# Computed values for crystals that contain yttrium: band gaps

For 8 crystals that contain yttrium we have calculated the band gaps with PBEsol, using SIESTA, and the results are collected in the following table. All crystal structures were first relaxed with a different method, namely PBE, and then used in these calculations. Unlike the other columns, the mean atomic mass is not calculated but follows from the formula alone.

| crystal | band gap (eV) | mean atomic mass (u) |
|---|---|---|
| YAl3N4 (P3m1) | 2.33 | 28 |
| YAl2InN4 (P3m1) | 1.44 | 39 |
| YTaO4 (C2/c) | 3.89 | 56 |
| YSb (rock salt) | 0.00 | 105 |
| Y2Sc4AlN7 (R3m) | 0.00 | 34 |
| Y2ScInN4 (R3m) | 0.78 | 49 |
| LaYV2O6 (P4/mmm) | 0.00 | 43 |
| YSc7N8 (C2/m) | 0.00 | 32 |

For the crystals at hand, the mean atomic mass does not follow the band gap in any recognisable way. It is useful to split the table. The 3 crystals that contain scandium average 0.26 eV in band gap, while the others average 1.53 eV. The band gaps here come from PBEsol, which usually gives values smaller than measured ones.